Table of distance to the site's neighbours and change in volume per atom for point defects in crystals that contain molybdenum

Calculations with PET-MAD-S 1.6, performed in UPET 0.3.1, yield the distance to the site's neighbours and change in volume per atom of the 7 point defects in crystals that contain molybdenum listed below.

```
crystal  crystal structure                                                                defect  mean distance to neighbours (Å)  change in volume (%)
MoP                WC type  Nb-doped, +1.2% biaxial strain in the (0001) plane, cell of 36 atoms                            2.484                  0.38
WMo3N4               P-3m1                                                               6.25% O                            2.267                  0.52
MoP2                Cmc2_1                                            Si-doped, cell of 36 atoms                            2.221                  0.00
TiMo2                 Fmmm                                                              8.33% Zr                            2.804                  0.87
WMoN2                 P3m1                                                                 25% O                            2.253                  0.64
NbWMo                 P3m1                                                              11.1% Ag                            2.833                  0.38
BaMoO3    cubic perovskite                                                               12.5% K                            2.853                 -0.89
```

The largest distance to the site's neighbours in the table belongs to BaMoO3 with 12.5% K, with 2.853 Å, and the smallest to Si-doped MoP2, with 2.221 Å. A relation between the distance to the site's neighbours and the change in volume per atom is not apparent from these data. With almost equal distance to the site's neighbours, at 2.833 Å for NbWMo with 11.1% Ag and 2.853 Å for BaMoO3 with 12.5% K, the two crystals differ distinctly in change in volume per atom, at 0.38 % and -0.89 % respectively.